Calculated substitution energy and gap between filled and empty levels for point defects in crystals that contain oxygen

For 13 point defects in crystals that contain oxygen, the substitution energy and gap between filled and empty levels were calculated with r2SCAN in the unnamed plane-wave code and are given in the table.

| crystal | crystal structure | defect | substitution energy (eV) | gap between filled and empty levels (eV) |
|---|---|---|---|---|
| Ba2In2O5 | Ima2 | Si-doped, cell of 36 atoms | -1.619 | 0.00 |
| Sc2AlGaO6 | R3 | Si-doped, cell of 40 atoms | 0.641 | 0.00 |
| Bi2TeO2 | I4/mmm | Sb-doped, cell of 25 atoms | 1.581 | 0.00 |
| Sc2AlInO6 | R3 | Si-doped, cell of 40 atoms | 3.510 | 0.00 |
| Y2O3 | Ia-3 | Ba-doped, cell of 40 atoms | 5.745 | 0.00 |
| Al2O3 | R3m | Pb-doped, cell of 35 atoms | 6.935 | 0.20 |
| GaBO3 | R-3c | Sn-doped, cell of 40 atoms | 3.037 | 0.30 |
| SrLu2O4 | Cmcm | In-doped, cell of 28 atoms | 4.788 | 0.46 |
| Li3AsO4 | Pmn2_1 | N-doped, cell of 32 atoms | 5.237 | 1.51 |
| CrBO3 | R-3c | Fe-doped, cell of 40 atoms | 2.997 | 1.57 |
| ZnAl2O4 | spinel | Co-doped, cell of 28 atoms | 1.211 | 2.46 |
| ScVO4 | I4_1/amd | Ta-doped, cell of 36 atoms | -0.591 | 3.14 |
| Ac2BrClO2 | P4mm | I-doped, cell of 24 atoms | 1.402 | 4.71 |

No clear relation between the gap between filled and empty levels and the substitution energy is seen in this table. Among the crystals listed, the substitution energy is highest for Pb-doped Al2O3 at 6.935 eV and lowest for Si-doped Ba2In2O5 at -1.619 eV.

With atoms exchanged with the pure elements as reference, the energies of the neutral defects are given.